Using Quantum ESPRESSO, I obtained the minimum direct gaps of 7 crystals with the zinc-blende structure at the HSE06 level. These calculated values are listed in the table. The structures used here had been relaxed with PBE in advance. Unlike the other columns, the mean atomic mass is not a result of the calculations but is fixed by the formula.

| crystal | mean atomic mass (u) | minimum direct gap (eV) |
|---|---|---|
| CuI | 95 | 2.679 |
| BaS | 85 | 4.321 |
| CdS | 72 | 1.856 |
| AlP | 29 | 4.064 |
| BP | 21 | 4.332 |
| SiC | 20 | 5.755 |
| BN | 12 | 10.582 |

On the whole, the minimum direct gap falls as the mean atomic mass rises: where the mean atomic mass is higher, the minimum direct gap is mostly smaller. An exception is CuI: its mean atomic mass of 95 u is higher than that of CdS (72 u), but its minimum direct gap is larger, 2.679 eV compared with 1.856 eV. The calculated minimum direct gap is smallest for CdS, with 1.856 eV, and largest for BN, with 10.582 eV.